The values in the table are computed ones: the effective electron mass and volume per atom of 10 crystals of space group P6_3/mmc that contain sulfur, from PBE runs in VASP.

| crystal | electron mass (mₑ) | volume per atom (Å³) |
|---|---|---|
| BaSnS3 | 0.648 | 26.73 |
| NaNbS2 | 0.586 | 18.07 |
| LiS | 0.516 | 16.50 |
| Hf2SN2 | 0.450 | 14.29 |
| CsLiS | 0.338 | 28.26 |
| AlAuS2 | 0.304 | 19.83 |
| NaLiS | 0.298 | 18.05 |
| Na2S | 0.236 | 20.66 |
| CuInS2 | 0.203 | 23.58 |
| LiCuS | 0.162 | 15.13 |

The effective electron mass does not follow the volume per atom in any clear way across these crystals. Sorted from the largest volume per atom to the smallest volume per atom, the list starts with CsLiS at 28.26 Å³ and ends with Hf2SN2 at 14.29 Å³. The volume per atom of NaNbS2 (18.07 Å³) is very close to that of NaLiS (18.05 Å³), while the effective electron mass is clearly different: 0.586 mₑ for NaNbS2 and 0.298 mₑ for NaLiS.